### Calculated maximum atomic spin moment and gap between filled and empty levels for point defects in crystals that contain yttrium

Here you will find 7 point defects in crystals that contain yttrium, each with its maximum atomic spin moment and gap between filled and empty levels as calculated in VASP 6.6.1 at the LAK level. Before these calculations, all structures had been relaxed with r2SCAN.

```
crystal    crystal structure                                            defect  max. spin moment of an atom (μB)  gap between filled and empty levels (eV)
Y2O3                   P-3m1                                           11.1% N                             0.576                                     1.047
YNbO4                   C2/c                Y-on-Nb antisite, cell of 24 atoms                             0.529                                     0.728
Y2TaNbO8                  C2  Nb-on-Y antisite (site 2 of 2), cell of 24 atoms                             1.650                                     0.549
Y3ScO6                    R3                        Ba-doped, cell of 30 atoms                             0.206                                     0.022
Y3Sc2AlN6               P3m1                                           5.56% C                             0.301                                     0.000
LaYAl2O6                Imm2                       Y vacancy, cell of 39 atoms                             0.419                                     0.000
Y3InN4                  R-3m                        Cd-doped, cell of 32 atoms                             0.106                                     0.000
```

A larger gap between filled and empty levels tends to come with a larger maximum atomic spin moment in this table. Ba-doped Y3ScO6 does not fit this tendency. Its gap between filled and empty levels is larger than that of the Y vacancy in LaYAl2O6 (0.022 eV against 0.000 eV), yet its maximum atomic spin moment is smaller (0.206 μB against 0.419 μB).